**Point defects in crystals that contain oxygen: outward shift of the neighbours and defect formation energy**

Calculated values of the outward shift of the neighbours and defect formation energy follow for 6 point defects in crystals that contain oxygen. The method is PET-OMat-S+D3(BJ), and the program is UPET.

\begin{tabular}{lrrrr}
\hline
crystal & crystal structure & defect & mean outward shift of neighbours (Å) & defect formation energy (eV) \\
\hline
HfTiO4 & Pmma & Ti-on-Hf antisite, cell of 24 atoms & -0.11 & 1.101 \\
Rh2O3 & R-3c & O vacancy, cell of 39 atoms & -0.10 & 1.752 \\
Li7NbO6 & R3 & Li vacancy (site 3 of 3), cell of 27 atoms & 0.10 & 4.296 \\
ScAlCu2O4 & P2/m & Cu-on-Sc antisite, cell of 32 atoms & -0.01 & 7.320 \\
Al3InO6 & R3 & In vacancy, cell of 39 atoms & 0.07 & 7.718 \\
Li2GeTeO6 & R3 & Ge vacancy, cell of 39 atoms & 0.10 & 11.006 \\
\hline
\end{tabular}

Crystals with a higher defect formation energy mostly have a larger outward shift of the neighbours as well. The In vacancy in Al3InO6 and the Li vacancy in Li7NbO6 run against this tendency. The In vacancy in Al3InO6 has the higher defect formation energy, 7.718 eV against 4.296 eV, but its outward shift of the neighbours, 0.07 Å, is smaller than the 0.10 Å of the Li vacancy in Li7NbO6. The energies listed are those of neutral defects, where atoms are exchanged with the pure elements.